Crystals that contain niobium, with calculated quasiparticle mass enhancement, Sommerfeld coefficient and maximum lasting d-shell moment

The following 9 crystals that contain niobium were calculated with PBEsol+DMFT in w2dynamics, and the table reports their quasiparticle mass enhancement, Sommerfeld coefficient and maximum lasting d-shell moment. All calculations start from structures relaxed with PBEsol. The calculations assume a paramagnet at 600 K. Of the quantities listed, the mean atomic mass is the one determined by the formula and not by the calculations.

| crystal | mass enhancement | mean atomic mass (u) | Sommerfeld coefficient γ (mJ/(K²·mol of atoms)) | max. lasting moment of a d shell (μB) |
|---|---|---|---|---|
| Ta3NbFe12 (Im-3m) | 2.1 | 81.62 | 8.9 | 0.74 |
| TiNb2Co4Ag (R-3m) | 1.6 | 72.16 | 4.8 | 0.54 |
| TaNbVN3 (Amm2) | 1.2 | 61.14 | 0.2 | 0.07 |
| Nb3VCN3 (P3m1) | 1.2 | 47.96 | 1.3 | 0.19 |
| TiTaNbN3 (Amm2) | 1.1 | 60.62 | 1.5 | 0.13 |
| HfNb3CN3 (Pm-3m) | 1.1 | 63.91 | 1.3 | 0.11 |
| NbMo (CsCl type) | 1.1 | 94.43 | 1.5 | 0.02 |
| Nb2C (CdI2 type) | 1.1 | 65.94 | 1.0 | 0.09 |
| NbSi2 (Fddd) | 1.1 | 49.69 | 0.9 | 0.02 |

In general, the maximum lasting d-shell moment rises with the quasiparticle mass enhancement, though not in every case. A case that does not fit is the comparison of TaNbVN3 (quasiparticle mass enhancement 1.2, maximum lasting d-shell moment 0.07 μB) with TiTaNbN3 (quasiparticle mass enhancement 1.1, maximum lasting d-shell moment 0.13 μB), where the larger quasiparticle mass enhancement is accompanied by a smaller maximum lasting d-shell moment.